# Results for point defects in crystals that contain germanium: distance to the site's neighbours and change in volume per atom

This page collects calculated distance to the site's neighbours and change in volume per atom for 13 point defects in crystals that contain germanium. The calculations used PBEsol as implemented in GPAW 26.7.0.

| crystal | crystal structure | defect | mean distance to neighbours (Å) | change in volume (%) |
|---|---|---|---|---|
| GeTe | R3m | 25% Au, −1.6% biaxial strain in the (0001) plane | 2.9210 | −2.81 |
| RuGe | P2_13 | As-doped, cell of 32 atoms | 2.7937 | 0.33 |
| Si3Ge4Sn | Amm2 | Sb-doped, cell of 32 atoms | 2.6516 | 1.88 |
| Si3Ge5 | Cm | 8.33% Sb | 2.6054 | 2.17 |
| SiGe4Sn | P3m1 | As-doped, cell of 24 atoms | 2.5853 | 0.75 |
| Ge3Sn | R3m | 25% In | 2.5764 | −0.45 |
| SiGe7 | P3m1 | In-doped, cell of 72 atoms | 2.5406 | 0.52 |
| Si3Ge5Sn2 | R3m | Ga-doped, cell of 30 atoms | 2.4739 | −0.05 |
| SiGe | R3m | Ga-doped, +2.4% biaxial strain in the (0001) plane, cell of 32 atoms | 2.4584 | 0.16 |
| Si9Ge | I-4 | As-doped, cell of 40 atoms | 2.4325 | −0.29 |
| Si3Ge2C | I-4m2 | 6.67% Al | 2.3735 | 0.53 |
| Ge3Sn3N8 | R-3m | Bi-doped, cell of 28 atoms | 2.2515 | 2.49 |
| Si2GeN4 | Cc | 25% B | 1.6055 | −5.09 |

Of all entries, Bi-doped Ge3Sn3N8 reaches the largest change in volume per atom with 2.49 %, while Si2GeN4 with 25% B stays at −5.09 %, the smallest value listed. Knowing the change in volume per atom of a crystal in this table says little about its distance to the site's neighbours.